# Point defects in crystals that contain platinum: maximum atomic spin moment and density of states near the Fermi level

The table lists the maximum atomic spin moment and density of states near the Fermi level of 9 point defects in crystals that contain platinum. All values were calculated with PBEsol in VASP.

```
crystal,crystal structure,defect,max. spin moment of an atom (μB),DOS within 0.4 eV of the Fermi level (states/eV per atom)
VPt3,Cu3Au type,"Ti-doped, cell of 32 atoms",1.43,0.987
Co4PdPt3,Cmmm,16.7% Ni,1.82,1.194
Co3Ni3Pt2,Pmmm,16.7% Pd,1.83,1.239
Fe3Ni8Pt,Pmmm,12.5% Co,2.87,0.855
CoNiPt2,Cmmm,25% Fe,2.98,1.236
Fe2Ni3Pt3,Pmm2,"Fe vacancy (site 2 of 2), cell of 31 atoms",3.02,0.925
AlPt,P2_13,6.25% Mn,3.19,0.240
MnGaPt,P6_3/mmc,"Mn-on-Ga antisite, cell of 36 atoms",3.45,0.601
GdPt2Sn,P6_3/mmc,12.5% Al,6.82,0.491
```

The maximum atomic spin moment of GdPt2Sn with 12.5% Al is the largest in this set, at 6.82 μB. At the other end, Ti-doped VPt3 has a maximum atomic spin moment of 1.43 μB. There is an inverse tendency between maximum atomic spin moment and density of states near the Fermi level. Crystals with a larger maximum atomic spin moment mostly show a lower density of states near the Fermi level. An example against the trend is Co3Ni3Pt2 with 16.7% Pd. Its maximum atomic spin moment of 1.83 μB exceeds the 1.43 μB of Ti-doped VPt3. Its density of states near the Fermi level of 1.239 states/eV per atom is nonetheless higher than that of Ti-doped VPt3, which is 0.987 states/eV per atom.